# Table of ionisation energy, electron affinity and band gap for films that contain oxygen

Listed are 21 films that contain oxygen with their ionisation energy, electron affinity and band gap, as calculated by r2SCAN in VASP. The geometries were taken from an earlier relaxation with PBE.

| crystal | crystal structure | film | ionisation energy (eV) | electron affinity (eV) | band gap (eV) |
|---|---|---|---|---|---|
| KClO3(100) | Pnma | 13.8 Å | 6.803 | 0.983 | 5.82 |
| CsClO3(100) | Pmn2_1 | 13.1 Å | 6.573 | 0.788 | 5.78 |
| HfO2(100) | Pca2_1 | 5.3 Å | 7.606 | 3.074 | 4.53 |
| YNbO4(001) | P2/c | 10.6 Å | 7.499 | 3.692 | 3.81 |
| LaVO4(100) | I4_1/amd | 3.8 Å | 7.108 | 3.330 | 3.78 |
| La2WO6(11-20) | R-3 | 12.8 Å | 6.031 | 2.742 | 3.29 |
| CaV2O6(110) | C2/m | 13.8 Å | 7.621 | 4.848 | 2.77 |
| Al2CO(11-20) | P-6m2 | 8.7 Å | 5.266 | 2.630 | 2.64 |
| SnCO4(100) | I-4 | 9.7 Å | 8.764 | 6.226 | 2.54 |
| TaNbO5(100) | Pmn2_1 | 9.6 Å | 6.525 | 4.043 | 2.48 |
| NaSbO3(10-11) | R-3 | 9.0 Å | 6.600 | 4.262 | 2.34 |
| Na2HgO2(110) | I4/mmm | 9.8 Å | 5.052 | 2.818 | 2.23 |
| Zn4S3O(10-10) | – | 13 Å, O at the surface | 5.796 | 3.693 | 2.10 |
| SnPbO2(11-20) | R3m | 7.6 Å | 4.835 | 3.200 | 1.63 |
| LiGaO2(110) | P4/mmm | 8.5 Å | 6.015 | 4.736 | 1.28 |
| Y2Te2O(11-20) | P-6m2 | 6.0 Å | 4.460 | 3.442 | 1.02 |
| CdPdO2(110) | Pmna | 5.3 Å | 5.283 | 4.331 | 0.95 |
| MgCdO2(110) | P4/mmm | 11.5 Å | 4.337 | 3.443 | 0.89 |
| GeO2(001) | rutile | 4.4 Å | 7.298 | 6.415 | 0.88 |
| Bi2TeO2(101) | I4/mmm | 11.5 Å | 4.143 | 3.304 | 0.84 |
| NbVO4(100) | I-4m2 | 7.8 Å | 4.911 | 4.738 | 0.17 |

Crystals with a larger band gap tend to have a higher ionisation energy as well, though not without exceptions. One departure from this is found for Al2CO(11-20) compared with GeO2(001). The band gap is larger for Al2CO(11-20) (2.64 eV against 0.88 eV), but the ionisation energy is lower (5.266 eV against 7.298 eV). A similar band gap does not imply a similar ionisation energy: MgCdO2(110) and GeO2(001), with 0.89 eV and 0.88 eV, have an ionisation energy of 4.337 eV and 7.298 eV, respectively. The ionisation energy is highest for SnCO4(100), with 8.764 eV, and lowest for Bi2TeO2(101), with 4.143 eV.